The table below gives the ionisation energy, electron affinity and band gap of 10 films that contain oxygen, all calculated with WC in GPAW. The crystal structures had been relaxed with PBE before these calculations.

```
crystal	crystal structure	film	ionisation energy (eV)	electron affinity (eV)	band gap (eV)
Rh2O3(0001)	R-3c	9.3 Å	4.990	4.6	0.4
TaNO(010)	P2_1/c	10.1 Å	3.263	2.5	0.7
Pb2O3(010)	P2_1/c	11.5 Å	5.107	4.2	0.9
Ti3S2O4(001)	–	7 Å, S at the surface	6.906	5.9	1.0
GeO2(010)	Pbcn	13.5 Å	7.623	6.5	1.1
TiO2(001)	–	7 Å, O at the surface	6.298	4.9	1.4
SiO2(110)	C222_1	13.2 Å	6.528	4.9	1.6
MgTi2O5(001)	Cmcm	15.2 Å	6.174	4.2	2.0
HfTiO4(010)	P2_1/c	9.5 Å	7.624	4.8	2.8
LiAlO2(001)	P4_12_12	4.7 Å	6.079	2.6	3.5
```

There is a tendency for the ionisation energy to be higher in crystals whose electron affinity is larger. Rh2O3(0001) and LiAlO2(001) go against this. The electron affinity of Rh2O3(0001) is larger (4.6 eV against 2.6 eV), but its ionisation energy is lower (4.990 eV against 6.079 eV).

Split the table by whether the crystals contain titanium: the 4 that do average 6.750 eV in ionisation energy, the others 5.598 eV. The ionisation energy ranges from 3.263 eV for TaNO(010) to 7.624 eV for HfTiO4(010).